We calculate the change in volume per atom, distance to the site's neighbours and substitution energy of 8 niobium-doped crystals with rev-vdW-DF2, running Quantum ESPRESSO, and collect the results in this table.

\begin{tabular}{lrrrrr}
\hline
crystal & crystal structure & defect & change in volume (\%) & mean distance to neighbours (Å) & substitution energy (eV) \\
\hline
ZrWTe3Se & P3m1 & Nb-doped, cell of 24 atoms & -1.610 & 2.720 & 1.12 \\
WMoS4 & P-6m2 & Nb-doped, +1.6\% biaxial strain in the (0001) plane, cell of 24 atoms & -1.016 & 2.453 & -0.84 \\
TiPbSe2S2 & P3m1 & Nb-doped, cell of 24 atoms & -0.109 & 2.541 & -3.40 \\
WMoTe2Se2 & P-6m2 & Nb-doped, cell of 24 atoms & 0.078 & 2.603 & -1.26 \\
MoTeSe & P-6m2 & Nb-doped, cell of 24 atoms & 0.337 & 2.598 & -0.91 \\
WMoSe4 & P-3m1 & Nb-doped, cell of 36 atoms & 0.366 & 2.578 & -0.87 \\
WMoTe3Se & P3m1 & Nb-doped, cell of 24 atoms & 0.391 & 2.688 & -1.03 \\
TaW3S8 & Pmm2 & Nb-doped, cell of 24 atoms & 0.996 & 2.458 & -0.75 \\
\hline
\end{tabular}

Across these crystals, the change in volume per atom and the distance to the site's neighbours do not relate in any obvious pattern. All defects are neutral. Their energies assume that atoms are exchanged with the pure elements.